### Computed band gap and volume per atom for crystals of 5 elements

The table lists the calculated band gap and volume per atom of 10 crystals of 5 elements, obtained with PBEsol in GPAW 26.7.0.

```
crystal        structure  band gap (eV)  volume per atom (Å³)
CsKGeH6O6             R3          3.825                  10.8
HfTa2W2MoC6           Pm          0.000                  10.8
Cs2GeSnBr4Cl2       Pmmm          0.000                  34.1
CsRbNaYCl6         F-43m          5.047                  29.7
InNi6SnBiSb         Pmm2          0.000                  15.5
CrAgMoBiO8           I-4          1.246                  12.7
Ge2Pb2TeSe2S      P4/mmm          0.000                  25.8
KLaHfTiO6          F-43m          2.379                  12.7
NiPdPt2Si2Ge2         Pm          0.000                  14.8
NaPTeH2O3             Cm          2.886                  15.1
```

For the 3 crystals that contain caesium, the mean band gap is 2.957 eV, compared with 0.930 eV for the rest. For these crystals, band gap and volume per atom are not clearly related.